## Results for crystals that contain nitrogen: minimum direct gaps

The minimum direct gaps in this table rest on calculations with PBEsol in SIESTA 5.4.2 and cover 10 crystals that contain nitrogen. The mean atomic mass listed here derives from the formula and needs no calculation. Whether all of these crystals can be made does not follow from such calculations. Some exist only on paper.

```
crystal	mean atomic mass (u)	minimum direct gap (eV)
Sc3AlN4 (P2_1/m)	27.2	0.2
AlIn2N3 (P6_3mc)	49.8	0.5
ScGaIn2N4 (Cm)	50.0	1.1
ScAlN2 (P-3m1)	25.0	1.3
Sc2InN3 (Immm)	41.1	1.6
Ga4CN2O (I-42m)	41.9	1.7
Ca2VN3 (C2/c)	28.9	1.8
Hf2N2O (Cc)	80.2	2.3
ZrZnAl2N4 (Pm)	33.3	2.6
HfSi5N8 (F-43m)	30.8	3.4
```

No crystal here exceeds HfSi5N8 in minimum direct gap (3.4 eV), and none falls below Sc3AlN4 (0.2 eV). The minimum direct gap and the mean atomic mass show no clear relation in this table. The 4 crystals that contain scandium have a mean minimum direct gap of 1.1 eV, the others a mean of 2.0 eV.